# Substitution energy and distance to the site's neighbours of germanium-doped crystals

The following table reports the substitution energy and distance to the site's neighbours of 16 germanium-doped crystals. All values were computed at the PET-OMAD-S level with UPET 0.3.1.

<table>
<tr><th>crystal</th><th>crystal structure</th><th>defect</th><th>substitution energy (eV)</th><th>mean distance to neighbours (Å)</th></tr>
<tr><td>TiAl10Mo</td><td>R-3</td><td>Ge-doped, cell of 48 atoms</td><td>0.1</td><td>2.81</td></tr>
<tr><td>TaAl5CuMo</td><td>P4/mmm</td><td>Ge-doped, cell of 32 atoms</td><td>0.1</td><td>2.78</td></tr>
<tr><td>K2AgBiSb2</td><td>P-4m2</td><td>Ge-doped, cell of 24 atoms</td><td>−0.2</td><td>2.72</td></tr>
<tr><td>ZrTiSi2</td><td>Pmn2_1</td><td>Ge-doped, cell of 32 atoms</td><td>0.3</td><td>2.66</td></tr>
<tr><td>TiAl4Cu</td><td>I4/mmm</td><td>Ge-doped, cell of 24 atoms</td><td>−0.7</td><td>2.66</td></tr>
<tr><td>WMoSi4</td><td>P2_1/m</td><td>Ge-doped, cell of 24 atoms</td><td>0.7</td><td>2.64</td></tr>
<tr><td>AlNi</td><td>R-3m</td><td>Ge-doped, cell of 32 atoms</td><td>0.3</td><td>2.59</td></tr>
<tr><td>In4AsP3</td><td>P-43m</td><td>Ge-doped, cell of 32 atoms</td><td>1.2</td><td>2.58</td></tr>
<tr><td>AlNiCuAg</td><td>F-43m</td><td>Ge-doped, cell of 32 atoms</td><td>0.7</td><td>2.54</td></tr>
<tr><td>SiSn</td><td>P3m1</td><td>Ge-doped, cell of 24 atoms</td><td>−0.1</td><td>2.51</td></tr>
<tr><td>Al4PN3</td><td>P3m1</td><td>Ge-doped, cell of 32 atoms</td><td>1.3</td><td>2.39</td></tr>
<tr><td>Ga2BP3</td><td>Pm</td><td>Ge-doped, cell of 24 atoms</td><td>0.7</td><td>2.30</td></tr>
<tr><td>GaIn3O6</td><td>R3</td><td>Ge-doped, cell of 40 atoms</td><td>0.8</td><td>1.95</td></tr>
<tr><td>HfSiSn2O8</td><td>Cmm2</td><td>Ge-doped, cell of 48 atoms</td><td>0.4</td><td>1.95</td></tr>
<tr><td>Al3InO6</td><td>R3</td><td>Ge-doped, cell of 40 atoms</td><td>4.6</td><td>1.92</td></tr>
<tr><td>Si2CN4</td><td>Aea2</td><td>Ge-doped, cell of 28 atoms</td><td>2.9</td><td>1.65</td></tr>
</table>

Of all entries, Ge-doped TiAl10Mo shows the largest distance to the site's neighbours, 2.81 Å, and Ge-doped Si2CN4 the smallest, 1.65 Å. The substitution energy tends to be lower where the distance to the site's neighbours is larger, although the trend is not strict. One departure from the trend involves Ge-doped In4AsP3 and Ge-doped HfSiSn2O8: Ge-doped In4AsP3 has the larger distance to the site's neighbours of the two (2.58 Å versus 1.95 Å) but the higher substitution energy (1.2 eV versus 0.4 eV).

The energies of the neutral defects studied here correspond to the exchange of atoms with the pure elements.